Calculated density of states near the Fermi level, net spin moment per atom and degree of spin polarisation near the Fermi level across crystals of three elements

We run VASP 6.6.1 with vdW-DF-cx on 14 crystals of three elements and report their calculated density of states near the Fermi level, net spin moment per atom and degree of spin polarisation near the Fermi level in the table. We take the crystal structures as relaxed with PBE and do not relax them again.

| crystal | DOS within 0.2 eV of the Fermi level (states/eV per atom) | net moment per atom (μB) | degree of spin polarisation (%) |
|---|---|---|---|
| CrGeTe2 (Pnnm) | 0.27 | 1.0 | 97.7 |
| WMoO5 (Amm2) | 0.36 | 0.1 | 8.9 |
| FeCoC2 (Pmc2_1) | 0.58 | 0.7 | 22.0 |
| NbMnP2 (P-3m1) | 0.58 | 0.5 | 10.2 |
| FeCoB2 (Pmc2_1) | 0.58 | 0.3 | 61.3 |
| MgCuO2 (Cm) | 0.73 | 0.2 | 65.2 |
| VMnP2 (P-3m1) | 0.75 | 0.4 | 1.0 |
| Fe2CoPd (P4/mmm) | 0.76 | 1.9 | 61.2 |
| Fe2NiCu (P4/mmm) | 0.80 | 1.5 | 55.3 |
| Ga2FeCo (Pmc2_1) | 0.86 | 0.7 | 50.8 |
| Al2FeCo (Pmc2_1) | 0.88 | 0.6 | 47.5 |
| Fe7NiN2 (P4/mmm) | 1.02 | 1.8 | 45.9 |
| MnFe7N2 (P4/mmm) | 1.10 | 2.0 | 36.2 |
| Fe7CoN2 (P4/mmm) | 1.12 | 1.9 | 45.9 |

The net spin moment per atom does not follow the degree of spin polarisation near the Fermi level in any clear way here.